The table below lists the Poisson's ratio, maximum zone-centre phonon frequency without LO shift, shear modulus and elastic constant C12 of 9 crystals that contain indium, as calculated with PBEsol in VASP.

| crystal | structure | Poisson's ratio | max. phonon at Γ, no LO shift (cm⁻¹) | shear modulus (GPa) | C12 (GPa) |
|---|---|---|---|---|---|
| InPO4 | P3_121 | 0.2692 | 1105.0 | 10.25 | 12.79 |
| ScInW2O8 | P-3m1 | 0.3023 | 995.0 | 17.80 | 44.78 |
| GaIn5Sb6 | P3m1 | 0.2947 | 198.5 | 20.54 | 31.88 |
| GaIn2As3 | P3m1 | 0.2825 | 246.3 | 29.76 | 38.58 |
| AlGaIn3As5 | R3m | 0.2839 | 353.8 | 30.42 | 40.07 |
| Ga5InAs6 | P31m | 0.2572 | 268.1 | 38.84 | 44.71 |
| ScInN2 | R3m | 0.3539 | 586.6 | 45.82 | 113.52 |
| Y2InN3 | P-3m1 | 0.2640 | 560.5 | 96.22 | 105.13 |
| Sc2AlInN4 | R-3m | 0.2569 | 672.1 | 123.65 | 134.32 |

When the crystals are compared in pairs, the one with the higher elastic constant C12 usually also has the higher shear modulus. This does not hold for ScInW2O8 compared with GaIn2As3. With a higher elastic constant C12, 44.78 GPa versus 38.58 GPa, ScInW2O8 nonetheless has a lower shear modulus, 17.80 GPa versus 29.76 GPa. Some of these crystals exist only on paper, and calculations of this kind do not indicate whether the others can be made.